# Summary of density, mean nearest-neighbour distance and formation energy for crystals of space group P4mm

For 10 crystals of space group P4mm, the density, mean nearest-neighbour distance and formation energy were calculated with SevenNet-l3i5, using SevenNet 0.13.0, and are summarised in the table. The mean atomic mass follows directly from the formula of each crystal and is not a calculated result.

```json
[
  {"crystal": "Sr2ZrHfO6", "mean atomic mass (u)": 54, "density (g/cm³)": 6.2, "mean nearest-neighbour distance (Å)": 2.196, "formation energy (eV/atom)": -3.2791},
  {"crystal": "BaSrTi2O6", "mean atomic mass (u)": 42, "density (g/cm³)": 5.4, "mean nearest-neighbour distance (Å)": 2.084, "formation energy (eV/atom)": -3.1169},
  {"crystal": "SrTi2PbO6", "mean atomic mass (u)": 49, "density (g/cm³)": 6.3, "mean nearest-neighbour distance (Å)": 2.036, "formation energy (eV/atom)": -2.7212},
  {"crystal": "NaNbO3", "mean atomic mass (u)": 33, "density (g/cm³)": 4.1, "mean nearest-neighbour distance (Å)": 2.052, "formation energy (eV/atom)": -2.4030},
  {"crystal": "NaBiBr2F2", "mean atomic mass (u)": 72, "density (g/cm³)": 6.0, "mean nearest-neighbour distance (Å)": 2.640, "formation energy (eV/atom)": -1.7858},
  {"crystal": "Ba3ZrTi2S9", "mean atomic mass (u)": 59, "density (g/cm³)": 4.1, "mean nearest-neighbour distance (Å)": 2.623, "formation energy (eV/atom)": -1.6797},
  {"crystal": "HfTi3CN3", "mean atomic mass (u)": 47, "density (g/cm³)": 7.5, "mean nearest-neighbour distance (Å)": 2.120, "formation energy (eV/atom)": -1.5765},
  {"crystal": "NaInO2", "mean atomic mass (u)": 42, "density (g/cm³)": 4.8, "mean nearest-neighbour distance (Å)": 2.184, "formation energy (eV/atom)": -1.1994},
  {"crystal": "WMoSi3Ge", "mean atomic mass (u)": 73, "density (g/cm³)": 8.5, "mean nearest-neighbour distance (Å)": 2.618, "formation energy (eV/atom)": -0.3250},
  {"crystal": "CdFeNiPb", "mean atomic mass (u)": 109, "density (g/cm³)": 10.4, "mean nearest-neighbour distance (Å)": 2.748, "formation energy (eV/atom)": 0.3471}
]
```

On the whole, the mean nearest-neighbour distance is larger where the mean atomic mass is higher, although the tendency is not strict. An exception is seen for SrTi2PbO6 and NaInO2: SrTi2PbO6 has the higher mean atomic mass of the two (49 u against 42 u), yet its mean nearest-neighbour distance is smaller (2.036 Å against 2.184 Å). Of the crystals listed, CdFeNiPb has the largest mean nearest-neighbour distance, at 2.748 Å, and SrTi2PbO6 the smallest, at 2.036 Å.